The rows hold 10 crystals of space group R3m. Their lattice parameter a, formation energy and density are calculated values, obtained with RPBE+D3 in VASP 6.6.1. Unlike the other values, mean atomic mass is taken directly from the formula.

| crystal | a (Å) | formation energy (eV/atom) | density (g/cm³) | mean atomic mass (u) |
|---|---|---|---|---|
| In2TeSe | 4.26 | -0.45 | 5.345 | 109 |
| Ga2TeSe | 3.99 | -0.48 | 5.066 | 87 |
| Al2TeSe | 3.95 | -0.52 | 3.786 | 65 |
| InAuSb2 | 4.54 | 0.14 | 7.195 | 139 |
| In2O3 | 3.56 | -1.44 | 6.535 | 56 |
| GaInSb2 | 4.52 | -0.13 | 5.421 | 107 |
| Si2GeC | 3.46 | 0.37 | 3.785 | 35 |
| InBSb2 | 4.15 | 0.41 | 5.768 | 92 |
| InAlSb2 | 4.52 | -0.13 | 4.890 | 96 |
| BiSbTe2Se | 4.29 | -0.22 | 6.846 | 133 |

Crystals with a higher mean atomic mass tend to have a larger lattice parameter a. Exceptions exist. Take In2TeSe: its mean atomic mass, 109 u, is higher than that of InAlSb2, 96 u. Yet its lattice parameter a, 4.26 Å, is smaller than that of InAlSb2, 4.52 Å. The lattice parameter a of InAuSb2 is the largest here, at 4.54 Å. That of Si2GeC is the smallest, at 3.46 Å.